Densities of states near the Fermi level of crystals that contain iridium

The densities of states near the Fermi level listed here for 12 crystals that contain iridium are calculated values (PBE, FLEUR). The calculations use structures relaxed previously with PBEsol. The mean atomic mass is not a calculated result but follows from the formula.

```
crystal      structure  mean atomic mass (u)  DOS within 0.2 eV of the Fermi level (states/eV per atom)
Al4Co2NiIr        Pmm2                 59.59                                                       0.49
Al4CoNiIr2        Cmmm                 76.25                                                       0.41
LaIrSi3           I4mm                 83.08                                                       0.32
NiIrSiGe            Pm                 87.91                                                       0.18
Cu3Ir             Pmm2                 95.71                                                       0.70
IrSiGe        P6_3/mmc                 97.64                                                       0.76
PdIrSiGe        Pmn2_1                 99.84                                                       0.19
IrMo3            P-6m2                120.02                                                       0.95
Ni2Ir4Ge3         Amm2                122.68                                                       0.74
FeNiIr2          P-6m2                124.74                                                       1.09
Fe2Ni2Pt3Ir       Pmmm                125.82                                                       0.83
PtIr3             Pmmn                192.94                                                       1.05
```

The density of states near the Fermi level is highest for FeNiIr2 (1.09 states/eV per atom) and lowest for NiIrSiGe (0.18 states/eV per atom). Crystals with a higher density of states near the Fermi level tend to have a higher mean atomic mass. The tendency fails for Al4Co2NiIr compared with NiIrSiGe. Its density of states near the Fermi level is higher (0.49 states/eV per atom against 0.18 states/eV per atom), but its mean atomic mass is lower (59.59 u against 87.91 u). If the table is split, the 4 crystals that contain silicon come to a mean density of states near the Fermi level of 0.36 states/eV per atom, the rest to 0.78 states/eV per atom.